For 10 crystals of space group Cm we compute the formation energy and mean nearest-neighbour distance with MACE-MPA-0+D3(BJ), using MACE, and collect the results in the table below. The formula of each crystal fixes its mean atomic mass, so this column is not a computed result.

| crystal | formation energy (eV/atom) | mean nearest-neighbour distance (Å) | mean atomic mass (u) |
|---|---|---|---|
| NaLaZr2O6 | -3.3217 | 2.135 | 44.0 |
| Zn2Al2GaInO8 | -2.2534 | 1.931 | 35.5 |
| MgZnO2 | -2.2145 | 1.972 | 30.4 |
| SiGeN2O | -1.2447 | 1.715 | 28.9 |
| Cd5Te3Se2 | -0.4401 | 2.710 | 110.3 |
| Al3Ga2As3P2 | -0.4350 | 2.387 | 50.7 |
| GaInN2 | -0.2979 | 2.003 | 53.1 |
| Bi2Sb2Te3Se3 | -0.2598 | 2.923 | 128.1 |
| Bi5SbTe9 | -0.2350 | 3.081 | 154.3 |
| AlGa3In2Sb5As | -0.1022 | 2.620 | 95.8 |

As a rule, though not without exception, the crystals with the higher mean atomic mass also show the higher formation energy. Compare NaLaZr2O6 with SiGeN2O. The mean atomic mass of NaLaZr2O6 is higher (44.0 u against 28.9 u), while its formation energy is lower (-3.3217 eV/atom against -1.2447 eV/atom). For the 4 crystals that contain oxygen, the formation energy averages -2.2586 eV/atom. The remaining crystals average -0.2950 eV/atom. Among these crystals, AlGa3In2Sb5As has the highest formation energy, -0.1022 eV/atom, and NaLaZr2O6 the lowest, -3.3217 eV/atom. Such calculations do not establish that all of these crystals can be made, and some of them have so far appeared only on paper.